### Values of density of states near the Fermi level and Fermi velocity in crystals of two elements

For 13 crystals of two elements, we calculated the density of states near the Fermi level and Fermi velocity with PBE, using FLEUR. The results are collected in the table below. All structures were taken from an earlier relaxation with LDA. The mean atomic mass listed alongside is simply derived from each formula.

```
crystal   structure  DOS within 0.2 eV of the Fermi level (states/eV per atom)  mean Fermi velocity (×10⁵ m/s)  mean atomic mass (u)
ReW3           R-3m                                                      0.690                           6.715                   184
MnPt3    Cu3Au type                                                      0.783                           4.189                   160
Hg2H      CdI2 type                                                      0.235                          11.208                   134
Ce3Ga    Cu3Au type                                                      2.955                           1.479                   123
Ce3Al    Cu3Au type                                                      3.032                           1.404                   112
ZnPd           R-3m                                                      0.366                           8.150                    86
Co2Pd     CdI2 type                                                      0.806                           3.968                    75
AlRu      CsCl type                                                      0.769                           5.702                    64
LuMg3    Cu3Au type                                                      0.752                           5.379                    62
ZrS          P4/nmm                                                      0.645                           5.262                    62
MnFe3          C2/m                                                      1.616                           2.923                    56
MgZn        WC type                                                      0.291                          10.980                    45
BeAl        WC type                                                      0.390                          11.489                    18
```

The Fermi velocity is highest for BeAl (11.489 ×10⁵ m/s) and lowest for Ce3Al (1.404 ×10⁵ m/s). The density of states near the Fermi level and the Fermi velocity largely run against each other here: a higher density of states near the Fermi level usually comes with a lower Fermi velocity.

AlRu and ZrS run against this pattern. AlRu has the higher density of states near the Fermi level (0.769 states/eV per atom vs. 0.645 states/eV per atom), and still its Fermi velocity, 5.702 ×10⁵ m/s, is higher than the 5.262 ×10⁵ m/s found for ZrS. A second exception is BeAl, which has a higher density of states near the Fermi level than MgZn (0.390 states/eV per atom against 0.291 states/eV per atom), yet its Fermi velocity is higher than that of MgZn (11.489 ×10⁵ m/s against 10.980 ×10⁵ m/s).